The table lists the transverse speed of sound, Poisson's ratio, shear modulus and bulk modulus of 14 crystals that contain mercury, calculated with Stillinger-Weber in LAMMPS.

```
crystal	structure	transverse speed of sound (km/s)	Poisson's ratio	shear modulus (GPa)	bulk modulus (GPa)
Zn2Hg3Te4Se	Imm2	1.54	0.339	17.19	48
CdHg2Te3	Imm2	1.48	0.331	16.13	42
Cd3HgTeS3	Cm	2.26	0.276	30.34	57
Hg4Te3Se	P-43m	1.37	0.346	15.23	44
CdHg4Te4S	Cm	1.45	0.345	16.11	47
ZnHg2Te3	Cc	1.47	0.342	16.07	46
Hg4TeSe3	Pmm2	1.45	0.342	17.25	49
Hg4Te3Se	P3m1	1.37	0.346	15.24	44
CdHgTeSe	R3m	1.67	0.317	19.51	47
Cd5HgSe6	P31m	2.17	0.270	28.92	53
Hg4TeSeS2	Pm	1.54	0.347	19.08	56
Cd5HgTe3Se3	Cm	1.91	0.293	22.61	47
Hg2SeS	Pmn2_1	1.63	0.340	21.32	59
Cd3Hg3Te2SeS3	P31m	1.84	0.315	22.86	54
```

Across the table the Poisson's ratio ranges from 0.270 for Cd5HgSe6 to 0.347 for Hg4TeSeS2. There is a general tendency for the Poisson's ratio to be lower in crystals where the transverse speed of sound is higher. Hg4TeSeS2 goes against this tendency. Its transverse speed of sound is higher than that of Hg4TeSe3 (1.54 km/s against 1.45 km/s), yet its Poisson's ratio is higher (0.347 against 0.342). Likewise, Hg2SeS has a higher transverse speed of sound than CdHg2Te3 (1.63 km/s against 1.48 km/s) but a Poisson's ratio that is higher (0.340 against 0.331). The mean Poisson's ratio is 0.307 for the 7 crystals that contain cadmium and 0.343 for all others.